A table of ionisation energy and minimum direct gap for films that contain antimony

The table below lists the ionisation energy and minimum direct gap of 11 films that contain antimony, all calculated with PBEsol in PySCF 2.15.1.

```
crystal           crystal structure                     film  ionisation energy (eV)  minimum direct gap (eV)
In5Sb2As3(110)                    –  11 Å, Sb at the surface                   4.425                      0.4
CdSnSb2(11-20)                 P3m1                    9.2 Å                   4.551                      0.4
Al2InSbAs2(010)                Imm2                    4.2 Å                   4.642                      1.0
In2SbAs(11-20)                  R3m                    6.7 Å                   4.662                      0.5
AlB2Sb2As(11-20)               P3m1                    7.6 Å                   4.811                      0.6
AlSb(110)                         –  13 Å, Sb at the surface                   4.827                      1.1
Sb4Te3S3(010)                    Cm                    8.2 Å                   4.925                      1.0
InAlSb2(11-20)                  R3m                    4.5 Å                   4.933                      1.3
Al5SbAs4(100)                 I-4m2                    4.1 Å                   4.968                      1.4
Al3Sb2P(110)                      –   13 Å, P at the surface                   5.109                      0.5
Al2SbP(11-20)                  P3m1                    8.2 Å                   5.178                      1.2
```

The ionisation energy and the minimum direct gap tend to rise together: where the ionisation energy is higher, the minimum direct gap is usually larger too. Al3Sb2P(110) and AlSb(110) go against this tendency. Al3Sb2P(110) has the higher ionisation energy (5.109 eV against 4.827 eV), yet its minimum direct gap is smaller: 0.5 eV against 1.1 eV.